# Computed values of volume per atom and shear modulus for crystals of the CsCl type

For 8 crystals of the CsCl type, the volume per atom and shear modulus were calculated with SCAN in VASP, and the results are collected in the following table.

```
crystal  volume per atom (Å³)  shear modulus (GPa)
CuPd                     13.0                54.04
AlPd                     13.9                65.67
HfRu                     16.4               112.82
ZrRu                     17.3                94.36
MgAg                     17.5                37.10
CdAg                     18.5                17.65
ScAg                     19.5                37.67
CaPd                     21.4                17.62
```

As a rule, though not without exceptions, the crystals with the higher shear moduli are those with the smaller volumes per atom. Comparison of HfRu with CuPd shows a departure from this pattern. The shear modulus of HfRu is higher (112.82 GPa compared with 54.04 GPa), whereas its volume per atom is larger (16.4 Å³ compared with 13.0 Å³).